**Crystals of space group P6_3/mmc: static permittivity, Debye temperature and minimum direct gap**

The table lists static permittivity, Debye temperature and minimum direct gap for 7 crystals of space group P6_3/mmc. All values were calculated with PBEsol in VASP.

| crystal | static relative permittivity | elastic Debye temperature (K) | minimum direct gap (eV) |
|---|---|---|---|
| SrO | 10.1 | 302.4 | 2.565 |
| AlCuO2 | 9.5 | 620.2 | 2.521 |
| KLiTe | 8.5 | 222.1 | 2.368 |
| Li3N | 13.1 | 860.4 | 2.130 |
| Li3P | 11.6 | 659.9 | 2.037 |
| Hf2SN2 | 20.1 | 393.2 | 1.886 |
| GaInO3 | 12.6 | 498.2 | 1.764 |

On the whole, minimum direct gap runs against static permittivity: where the static permittivity is higher, the minimum direct gap tends to be smaller. Compare SrO with KLiTe. SrO has the higher static permittivity, 10.1 against 8.5, and still its minimum direct gap of 2.565 eV is larger than the 2.368 eV of KLiTe. SrO and GaInO3 mark the two ends of the range in minimum direct gap, with 2.565 eV and 1.764 eV.